# The net spin moment per atom, longitudinal speed of sound and transverse speed of sound of crystals of three elements

The 11 crystals of three elements in the table below are compared by their net spin moment per atom, longitudinal speed of sound and transverse speed of sound, which were computed with the unnamed plane-wave code at the PBEsol level.

```
crystal      structure  net moment per atom (μB)  longitudinal speed of sound (km/s)  transverse speed of sound (km/s)
Mg4VO5            I4/m                     0.300                                8.99                               5.4
HfV3Co4          Im-3m                     0.839                                5.59                               2.6
Na6MnCl8         Fm-3m                     0.333                                4.18                               2.4
CoPtF6             R-3                     0.375                                3.52                               2.1
V2Zn3Al3          C222                     0.040                                6.09                               3.4
MnCo2Si        Heusler                     1.250                                7.23                               3.9
Al3FeNi4          Cmmm                     0.372                                6.23                               3.0
CsCr2P2         I4/mmm                     0.885                                4.06                               2.4
VPtSi     half-Heusler                     0.558                                4.92                               2.1
GdGaO3            C2/m                     1.400                                5.66                               2.8
IrWO4           I4_1md                     0.161                                5.88                               2.7
```

The net spin moment per atom ranges from 0.040 μB for V2Zn3Al3, which has the smallest net spin moment per atom, up to 1.400 μB for GdGaO3, which has the largest net spin moment per atom. Comparing the net spin moment per atom with the longitudinal speed of sound, no clear relation between the two can be seen for these crystals. CoPtF6 and Al3FeNi4 have nearly the same net spin moment per atom (0.375 μB and 0.372 μB), but their longitudinal speed of sound differs clearly, being 3.52 km/s for CoPtF6 and 6.23 km/s for Al3FeNi4.